## Table of calculated volume per atom, maximum atomic spin moment and formation energy: crystals that contain strontium

For 13 crystals that contain strontium, the volume per atom, maximum atomic spin moment and formation energy were calculated with PBE+U using VASP, and the results are given in the table. Unlike the other quantities, the mean atomic mass was not calculated but derived from the formula.

| crystal | structure | mean atomic mass (u) | volume per atom (Å³) | max. spin moment of an atom (μB) | formation energy (eV/atom) |
|---|---|---|---|---|---|
| RbSrCoO3 | Cmce | 47 | 17.0 | 2.88 | -2.044 |
| KSrMnO3 | Cmce | 38 | 16.8 | 3.89 | -2.247 |
| Sr3MnGe2O9 | C2/c | 40 | 16.6 | 2.98 | -2.607 |
| Ba2SrV6O18 | C222 | 35 | 16.2 | 0.00 | -2.694 |
| Sr2MnCrO5 | Ima2 | 40 | 14.3 | 4.08 | -2.577 |
| Sr5Co2RuO10 | I4/mmm | 45 | 14.0 | 2.33 | -2.245 |
| Sr5MgV3O12 | P31m | 38 | 13.6 | 1.02 | -2.870 |
| Sr3FeCoO6 | R-3c | 43 | 13.1 | 4.22 | -2.460 |
| Sr3NiIr2O9 | P6_3/mmc | 57 | 13.0 | 1.79 | -2.050 |
| BaSrCr2O6 | P6_3/mmc | 42 | 12.8 | 2.04 | -2.571 |
| Sr2NiOsO6 | I4/m | 52 | 12.6 | 1.82 | -2.241 |
| SrCa2V2O7 | Cmcm | 32 | 12.3 | 0.97 | -3.004 |
| Sr4CaMn5O15 | P2/m | 36 | 11.5 | 3.20 | -2.450 |

- The highest formation energy in the table is found for RbSrCoO3 (-2.044 eV/atom), and the lowest formation energy for SrCa2V2O7 (-3.004 eV/atom).
- Crystals with a higher mean atomic mass tend to have a higher formation energy as well.
- The tendency does not hold for Sr3MnGe2O9 and Sr4CaMn5O15. With a mean atomic mass of 40 u, Sr3MnGe2O9 exceeds Sr4CaMn5O15 (36 u), but its formation energy, -2.607 eV/atom, is lower than that of Sr4CaMn5O15, -2.450 eV/atom.
- The 3 crystals that contain vanadium have a mean formation energy of -2.856 eV/atom, compared with -2.349 eV/atom for the remaining crystals.